# Calculated work function and density of states near the Fermi level of films that contain tin

The table lists the work function and density of states near the Fermi level of 11 films that contain tin, calculated with r2SCAN in the unnamed plane-wave code. The crystal structures used here had been relaxed beforehand with PBEsol.

| crystal | crystal structure | film | work function (eV) | DOS within 0.2 eV of the Fermi level (states/eV per atom) |
|---|---|---|---|---|
| Rh2Sn(010) | Pnma | 6.3 Å | 4.602 | 0.924 |
| Fe6GeSn(0001) | – | 8 Å, Ge at the surface | 4.609 | 0.858 |
| Fe3Sn(0001) | – | 8 Å, Sn at the surface | 4.569 | 0.807 |
| ZrTiSn2(100) | Pmn2_1 | 8.5 Å | 3.916 | 0.709 |
| Y2Al3SiSn(010) | Cm | 6.2 Å | 3.917 | 0.538 |
| PtSn4(110) | Ccce | 8.4 Å | 4.276 | 0.440 |
| CuSn4(110) | Ccce | 5.6 Å | 4.411 | 0.373 |
| CuAu5Sn6(100) | C2/m | 19.8 Å | 4.671 | 0.370 |
| Cu3AuSn4(010) | C2/m | 10.5 Å | 4.427 | 0.316 |
| SnTeSe(11-20) | P3m1 | 6.2 Å | 5.037 | 0.282 |
| CuAg2Sn(010) | Pm | 20.6 Å | 4.520 | 0.272 |

When the crystals are ordered by density of states near the Fermi level, the values of the work function show no clear trend. Of all entries, SnTeSe(11-20) has the largest work function, at 5.037 eV, and ZrTiSn2(100) the smallest, at 3.916 eV.